Computed maximum zone-centre phonon frequency without LO shift, mean nearest-neighbour distance and density of states near the Fermi level for crystals that contain niobium

Calculations with PW91, carried out in SIESTA 5.4.2, provide the maximum zone-centre phonon frequency without LO shift, mean nearest-neighbour distance and density of states near the Fermi level of the 8 crystals that contain niobium listed below.

```
crystal    structure  max. phonon at Γ, no LO shift (cm⁻¹)  mean nearest-neighbour distance (Å)  DOS within 0.2 eV of the Fermi level (states/eV per atom)
NbRuO4          Cmmm                                660.80                                2.016                                                        0.6
Sr2NbSnO6     P4/mmm                                658.68                                2.209                                                        0.2
TiNbO4          Cmmm                                647.84                                2.000                                                        0.6
NbMoN2         P-6m2                                618.97                                2.193                                                        0.5
TaNbC2        P4/mmm                                610.48                                2.237                                                        0.3
NbC        rock salt                                519.24                                2.246                                                        0.4
NbP          WC type                                358.68                                2.553                                                        0.3
NbRu6Mo       P4/mmm                                204.05                                2.722                                                        1.1
```

The data indicate that mean nearest-neighbour distance and maximum zone-centre phonon frequency without LO shift tend to move in opposite directions. A larger mean nearest-neighbour distance is mostly accompanied by a lower maximum zone-centre phonon frequency without LO shift. This does not hold for NbRuO4 and TiNbO4. The mean nearest-neighbour distance is 2.016 Å for NbRuO4 and 2.000 Å for TiNbO4, whereas the maximum zone-centre phonon frequency without LO shift is 660.80 cm⁻¹ for NbRuO4 and 647.84 cm⁻¹ for TiNbO4, so that the maximum zone-centre phonon frequency without LO shift of NbRuO4 is higher. The highest maximum zone-centre phonon frequency without LO shift in the table belongs to NbRuO4 (660.80 cm⁻¹). The lowest belongs to NbRu6Mo (204.05 cm⁻¹). For the 3 crystals in the table that contain oxygen, the mean maximum zone-centre phonon frequency without LO shift amounts to 655.77 cm⁻¹. The remaining crystals average 462.28 cm⁻¹.